**Computed elastic constant C44, elastic constant C33 and elastic constant C12 across crystals of space group P-6m2 that contain nitrogen**

This table covers 12 crystals of space group P-6m2 that contain nitrogen. It shows elastic constant C44, elastic constant C33 and elastic constant C12. Each value is a PET-OMat-S result from UPET.

| crystal | C44 (GPa) | C33 (GPa) | C12 (GPa) |
|---|---|---|---|
| Sc2CuSiN4 | 51.2 | 237.3 | 189.5 |
| Sc2Mn2N3Cl3 | 12.8 | 45.2 | 85.5 |
| Ti4MoN5 | 152.4 | 676.3 | 127.1 |
| La2TaNbN4 | 120.7 | 389.6 | 108.2 |
| TiNb3C2N2 | 68.4 | 508.4 | 167.9 |
| TiNb3N4 | 174.3 | 710.4 | 167.4 |
| TiTa2Nb2N5 | 177.3 | 737.3 | 170.3 |
| Ta2Nb2CrN5 | 130.8 | 733.0 | 169.5 |
| Ta2W3CN4 | 99.9 | 596.0 | 188.1 |
| W5Mo2N7 | 89.3 | 560.3 | 211.5 |
| MgSnN2 | 109.5 | 297.7 | 120.8 |
| ScInN2 | 95.0 | 220.2 | 141.9 |

Of all the crystals here, TiTa2Nb2N5 has the highest elastic constant C33. Its value is 737.3 GPa. The lowest elastic constant C33 is that of Sc2Mn2N3Cl3, 45.2 GPa. In most cases, the elastic constant C33 is higher when the elastic constant C44 is higher. This is a tendency, not a law.

Take MgSnN2 and W5Mo2N7. MgSnN2 has the higher elastic constant C44, 109.5 GPa against 89.3 GPa. But its elastic constant C33 is lower, 297.7 GPa against 560.3 GPa. A mean elastic constant C33 of 167.6 GPa holds for the 3 crystals that contain scandium. The remaining crystals average 578.8 GPa.